### Table of calculated mean nearest-neighbour distance, maximum zone-centre phonon frequency without LO shift and minimum optical phonon frequency for crystals of four elements

The table lists the calculated mean nearest-neighbour distance, maximum zone-centre phonon frequency without LO shift and minimum optical phonon frequency of 13 crystals of four elements. All values were obtained with MACE-MPA-0 in MACE 0.3.16.

```
crystal              mean nearest-neighbour distance (Å)  max. phonon at Γ, no LO shift (cm⁻¹)  min. optical phonon at Γ (cm⁻¹)
KHf2TiO6 (C2/m)                                     2.07                                   620                            -57.3
Al3GaPN3 (P3m1)                                     1.98                                   695                             89.2
HfNbCr2N2 (P4mm)                                    2.06                                   494                            105.0
PtRuSiGe (Pmc2_1)                                   2.42                                   365                             72.0
LiInNi2F8 (I422)                                    2.02                                   490                           -113.4
ScTaBO (P-6m2)                                      2.23                                   531                             81.9
ScTaSn2O6 (Amm2)                                    2.01                                   667                             52.8
TaWSiC (R3m)                                        2.25                                   444                             89.6
AlInCu2O4 (C2/m)                                    1.91                                   654                             81.3
LiFe6SiGe3 (R3m)                                    2.43                                   462                             79.0
ScGa3In2N6 (P31m)                                   2.01                                   641                            100.2
Ca2ZrSnO6 (P4/mmm)                                  2.21                                   790                           -155.0
Ti2PdPtSi2 (Pmn2_1)                                 2.50                                   374                             84.5
```

In general, a larger mean nearest-neighbour distance is accompanied by a lower maximum zone-centre phonon frequency without LO shift. An exception to this trend is Ca2ZrSnO6: its mean nearest-neighbour distance is larger than that of ScGa3In2N6 (2.21 Å vs 2.01 Å), yet its maximum zone-centre phonon frequency without LO shift is higher (790 cm⁻¹ vs 641 cm⁻¹). Another deviation is observed for KHf2TiO6 and LiInNi2F8. The larger mean nearest-neighbour distance is obtained for KHf2TiO6 (2.07 Å, against 2.02 Å for LiInNi2F8), but the maximum zone-centre phonon frequency without LO shift of KHf2TiO6, 620 cm⁻¹, is higher than the value of 490 cm⁻¹ obtained for LiInNi2F8. Imaginary phonon frequencies are listed as negative numbers in the table. Their presence shows that the structure is not stable in the given form.